# Crystals that contain tantalum: formation energy, Debye temperature and shear modulus

Below are the formation energy, Debye temperature and shear modulus of 11 crystals that contain tantalum. They were calculated with MACE 0.3.16, using MACE-MPA-0.

```
crystal     structure  formation energy (eV/atom)  elastic Debye temperature (K)  shear modulus (GPa)
TaMo2N3         P-62m                     -0.5694                            599                170.3
Ta2NbAl9         C2/m                     -0.3740                            570                116.6
K2TaRuO6        Fm-3m                     -2.0675                            538                 85.5
TiTaSi2        P2_1/m                     -0.6299                            467                 94.0
Li2TaNbO6        Pmm2                     -2.6968                            464                 53.1
ZrTaNb5N7          Cm                     -1.0735                            439                 75.3
Ta2VMn           P2/m                      0.0362                            336                 79.2
ScTaZnRe        F-43m                     -0.1723                            306                 65.7
Ta12GaGe3        Fm-3                     -0.1910                            298                 80.5
TiTaGe2          Pmm2                     -0.2871                            286                 44.6
TiTaTe2Se2         Pm                     -0.7849                            161                 14.1
```

A higher Debye temperature generally went together with a higher shear modulus. Li2TaNbO6 and Ta12GaGe3 did not follow this tendency. Li2TaNbO6 had the higher Debye temperature of the two (464 K against 298 K), but its shear modulus of 53.1 GPa was lower than the 80.5 GPa of Ta12GaGe3. TaMo2N3 had the highest Debye temperature in the table (599 K), and TiTaTe2Se2 had the lowest Debye temperature (161 K).